Calculated minimum direct gaps for crystals of space group P4/mmm

The 17 crystals of space group P4/mmm in this table are compared by minimum direct gaps. The calculations used PBEsol and were run in GPAW. The mean atomic mass is not a calculated result. It follows directly from the chemical formula.

```
crystal,mean atomic mass (u),minimum direct gap (eV)
CsPbI2Br,134.8,1.1
Rb2SnPbI6,125.8,0.5
CsPbBrCl2,98.2,1.4
Cs2YAgBr6,94.2,2.1
HfTiSn2O6,56.0,1.1
W3MoO12,52.5,0.2
Ba3Zr2TiO9,52.4,2.0
NaAgCl2,50.4,3.3
SrZr2SnO6,48.5,2.9
Ca2SeS,47.8,2.0
K2PdCl4,46.6,1.5
NaTi2BiO6,42.4,2.3
Y2MgGeO6,37.1,2.9
ZrSiGe2O6,36.1,1.2
Mg6ZnCdO8,28.2,3.2
NaLiCl2,25.2,5.5
NaLiH2,8.0,3.8
```

NaLiCl2 has the largest minimum direct gap in the table (5.5 eV). The smallest minimum direct gap is found for W3MoO12 (0.2 eV). As a rule, a larger minimum direct gap goes with a lower mean atomic mass, though not in every case. The tendency does not hold for NaAgCl2 and ZrSiGe2O6. The minimum direct gap of NaAgCl2, 3.3 eV, is larger than that of ZrSiGe2O6, 1.2 eV, but its mean atomic mass, 50.4 u, is higher than the 36.1 u of ZrSiGe2O6. The 4 crystals that contain sodium have a mean minimum direct gap of 3.7 eV. For the others the mean is 1.7 eV.